### Summary of computed density and volume per atom for crystals of space group I4_1/amd that contain oxygen

For 8 crystals of space group I4_1/amd that contain oxygen, the density and volume per atom were calculated with SevenNet-l3i5 using SevenNet 0.13.0. The results are given in the table below.

```
crystal  density (g/cm³)  volume per atom (Å³)
SiO2                 3.8                  8.83
V2AlO4               4.3                 10.60
YAsO4                4.6                 13.64
GeO2                 5.3                 10.86
SnO2                 5.9                 14.21
ZnCdO2               7.2                 12.06
ThO2                 7.3                 20.02
TaO2                 9.6                 12.31
```

A tendency was seen for the density to be higher in crystals with a larger volume per atom. For YAsO4 and ZnCdO2, the relation was reversed: YAsO4 had the larger volume per atom (13.64 Å³, compared with 12.06 Å³), yet its density (4.6 g/cm³) was lower than that of ZnCdO2 (7.2 g/cm³). Density equals the mean atomic mass over the volume per atom. For masses in u and volumes in Å³, a factor of 1.6605 converts the result to g/cm³.